## Mean nearest-neighbour distance, band gap and density of selected crystals of space group I4_1/amd

Calculation setup: WC, code SIESTA. The table gives mean nearest-neighbour distance, band gap and density for 9 crystals of space group I4_1/amd.

```
crystal   mean nearest-neighbour distance (Å)  band gap (eV)  density (g/cm³)
CaCrO4                                   1.77          2.252              3.2
ScVO4                                    1.78          2.555              3.8
BaCu2O2                                  1.99          1.438              6.1
TaO2                                     2.00          0.000             10.2
BaAu2O2                                  2.15          1.599             10.0
BaAg2O2                                  2.18          1.716              7.0
LiInO2                                   2.19          1.852              5.7
HfCdN2                                   2.21          0.665             10.5
In2AgGe2                                 2.80          0.000              7.0
```

Sorting by density roughly reverses the order by band gap, with a higher density usually meaning a smaller band gap. BaAu2O2 goes against this: its density is higher than that of In2AgGe2 (10.0 g/cm³ against 7.0 g/cm³), yet its band gap is larger (1.599 eV against 0.000 eV). Expect the WC band gaps to be smaller than experiment, as is usual for this method.